# Crystals that contain silicon: Young's modulus and elastic constant C11

The table below gives the Young's modulus and elastic constant C11 of 17 crystals that contain silicon. All values come from MACE-MPA-0 calculations carried out in MACE 0.3.16.

```
crystal             structure  Young's modulus (GPa)  C11 (GPa)
VRuSi            half-Heusler                  154.6      255.6
CoPdRu2Si8                R3m                   32.4      171.0
CaIn2Si2O8              P-3c1                   71.4      128.5
SrSiO3       cubic perovskite                  353.7      304.2
SmNiPtSi2                I4mm                   96.5      184.3
LaTaSi2O8                 I-4                  115.1      309.0
Mg4SiPbO8               F-43m                  184.3      213.3
Si4GeC5                   I-4                  362.8      370.4
TaSiN2                   P3m1                  234.5      406.2
SiGe              zinc blende                  108.1      115.4
SmAuSi                 P4/nmm                  106.9      130.4
YTaCu2Si4                P4mm                  175.2      184.2
LaTaSi2O8               I-4m2                  183.3      314.2
TiCr3Si4                   R3                  217.7      281.9
Ru6Si2Ge                P-62m                  234.0      334.4
LaNbSiGeO8              I-4m2                  101.3      222.2
Ta3Pt3SiGe2               P-6                  159.1      275.4
```

Crystals with a higher elastic constant C11 mostly have a higher Young's modulus as well. LaTaSi2O8 (I-4) and Mg4SiPbO8 depart from the trend. With an elastic constant C11 of 309.0 GPa, LaTaSi2O8 (I-4) exceeds Mg4SiPbO8 (213.3 GPa), yet the Young's modulus of LaTaSi2O8 (I-4), 115.1 GPa, is lower than that of Mg4SiPbO8, 184.3 GPa. The Young's modulus spans a range from 32.4 GPa for CoPdRu2Si8 to 362.8 GPa for Si4GeC5. For SrSiO3 the elastic constant C11 is 304.2 GPa, for LaTaSi2O8 (I-4) it is 309.0 GPa, almost the same. The Young's modulus, in contrast, differs clearly: 353.7 GPa and 115.1 GPa.